# Band gap, electron affinity and ionisation energy computed for films that contain indium

Calculations with PBE+D3(BJ) in Quantum ESPRESSO gave the band gap, electron affinity and ionisation energy of the 14 films that contain indium listed here. Structural relaxation had been carried out earlier with a different method, PBEsol.

```
crystal            crystal structure                    film  band gap (eV)  electron affinity (eV)  ionisation energy (eV)
InAgTeS(11-20)                   R3m                   4.0 Å           2.53                     3.3                     5.8
In2O3(0001)                     R-3c                   4.9 Å           1.23                     4.3                     5.6
AlInP2(11-20)                    R3m                   8.0 Å           1.45                     4.1                     5.5
GaInP2(100)                   Pmn2_1                   6.0 Å           0.66                     4.7                     5.3
InAlN2(11-20)                   P3m1                   9.9 Å           1.04                     4.2                     5.3
InBAsP(100)                   Pmn2_1                   7.4 Å           1.12                     4.1                     5.2
InN(10-10)                  wurtzite                  12.3 Å           0.21                     4.9                     5.1
In3As2N(100)                    Imm2                   8.0 Å           0.78                     4.3                     5.0
In2AsP(11-20)                    R3m                   8.5 Å           1.08                     4.0                     5.0
InAs(110)                          –  9 Å, As at the surface           0.86                     4.0                     4.9
AlIn2Sb2As(11-20)               P3m1                  11.1 Å           0.72                     4.0                     4.8
GaInSbN(11-20)                  P3m1                   7.7 Å           0.20                     4.3                     4.5
InSb(110)                zinc blende                  13.9 Å           0.56                     3.9                     4.5
In2SbAs(110)                       –  9 Å, Sb at the surface           0.64                     3.8                     4.4
```

Crystals with a larger band gap tended to have a higher ionisation energy as well. The tendency did not hold for In2AsP(11-20) and GaInP2(100). With a larger band gap (1.08 eV against 0.66 eV), In2AsP(11-20) nevertheless had the lower ionisation energy of the two (5.0 eV against 5.3 eV). AlIn2Sb2As(11-20) and InN(10-10) likewise did not follow the tendency: with 0.72 eV against 0.21 eV, AlIn2Sb2As(11-20) had the larger band gap, while its ionisation energy was lower, at 4.8 eV against 5.1 eV for InN(10-10). No crystal in the table exceeded InAgTeS(11-20) in band gap, which came to 2.53 eV, and none fell below GaInSbN(11-20), at 0.20 eV.